## Films with (100) faces: calculated work function and surface energy

The table below lists the work function and surface energy of 15 films with (100) faces. All values were calculated with PBE in the unnamed code.

| crystal | crystal structure | film | work function (eV) | surface energy (J/m²) |
|---|---|---|---|---|
| PdPt5Si3(100) | C2 | 6.1 Å | 5.104 | 1.3 |
| ZrHfCN(100) | Pmn2_1 | 4.8 Å | 3.418 | 2.7 |
| Fe3C(100) | Pnma | 5.0 Å | 3.919 | 2.8 |
| Hf4CdPt(100) | C2/m | 17.3 Å | 4.158 | 2.5 |
| NiPtSi2(100) | Pmn2_1 | 3.5 Å | 4.564 | 1.5 |
| Li2Mg(100) | Cmcm | 9.8 Å | 3.501 | 0.6 |
| Al2Pt(100) | I4/mcm | 6.1 Å | 3.810 | 1.4 |
| Al6Co(100) | C2/m | 12.9 Å | 4.126 | 0.7 |
| AlCuAg(100) | I4mm | 14.2 Å | 4.111 | 1.3 |
| WMoN2(100) | Imm2 | 4.3 Å | 4.237 | 1.9 |
| Rh5Ir(100) | C2/m | 19.9 Å | 5.106 | 2.1 |
| GdPd2P2(100) | I4/mmm | 4.1 Å | 3.963 | 1.1 |
| CoIrSiGe(100) | P2_1 | 14.1 Å | 4.570 | 1.2 |
| Ni3IrSi2Ge2(100) | I4mm | 4.6 Å | 4.848 | 1.0 |
| VAl3(100) | I4/mmm | 9.4 Å | 4.403 | 1.9 |

The work function ranges from 3.418 eV for ZrHfCN(100) to 5.106 eV for Rh5Ir(100). Knowing the surface energy of a crystal in this table does not allow a reliable guess at its work function. If we separate the 3 crystals that contain iridium from the rest, we find an average work function of 4.841 eV for this group and 4.109 eV for the remaining crystals.